The table lists longitudinal speed of sound and product of resistivity and mean free path for 10 crystals with the fcc structure. All values were calculated with PBE in VASP.

| crystal | longitudinal speed of sound (km/s) | resistivity × mean free path (×10⁻¹⁶ Ω m²) |
|---|---|---|
| Re | 5.47 | 4.6 |
| Tc | 6.58 | 3.5 |
| Ir | 5.42 | 3.7 |
| Fe | 6.70 | 3.6 |
| Zr | 4.54 | 5.9 |
| La | 2.68 | 7.9 |
| Co | 6.20 | 4.6 |
| Ca | 4.26 | 12.0 |
| Ti | 5.83 | 5.5 |
| Ru | 6.80 | 3.6 |

On the whole, the product of resistivity and mean free path drops as the longitudinal speed of sound rises. The tendency does not hold for Ti and Ir. Ti has a higher longitudinal speed of sound (5.83 km/s vs. 5.42 km/s). Its product of resistivity and mean free path is nonetheless larger (5.5 ×10⁻¹⁶ Ω m² vs. 3.7 ×10⁻¹⁶ Ω m²). Ru has the highest longitudinal speed of sound in the table, at 6.80 km/s. La has the lowest, at 2.68 km/s.